For 14 crystals of three elements, the Poisson's ratio and mean nearest-neighbour distance were calculated with PBEsol, using GPAW. The results are collected in the following table.

```
crystal,Poisson's ratio,mean nearest-neighbour distance (Å)
CrAgS2 (P-3m1),0.42,2.476
Si7GeC8 (F-43m),0.18,1.894
Ga2FePt (P4/mmm),0.38,2.536
Al6AsP5 (Cm),0.28,2.376
SiGe2Sn (P-4m2),0.24,2.485
LiAg2Ge (Heusler),0.35,2.731
SiSn3O8 (R-3),0.29,1.907
In4SbP3 (P-43m),0.30,2.591
SrSiO3 (cubic perovskite),0.21,1.984
CdSe3C (R-3c),0.36,2.038
CsGaS2 (C2/c),0.29,2.632
MgTeO4 (Cmcm),0.25,1.855
CsLaTe2 (R-3m),0.27,3.357
Ba3GeO (Pm-3m),0.23,2.889
```

The Poisson's ratio ranged from 0.18 for Si7GeC8 to 0.42 for CrAgS2. The values of the Poisson's ratio were scattered without a clear pattern when set against the mean nearest-neighbour distance. With a mean nearest-neighbour distance of 2.476 Å for CrAgS2 and 2.485 Å for SiGe2Sn, the two were almost equal in this respect, yet their Poisson's ratio differed clearly, at 0.42 against 0.24.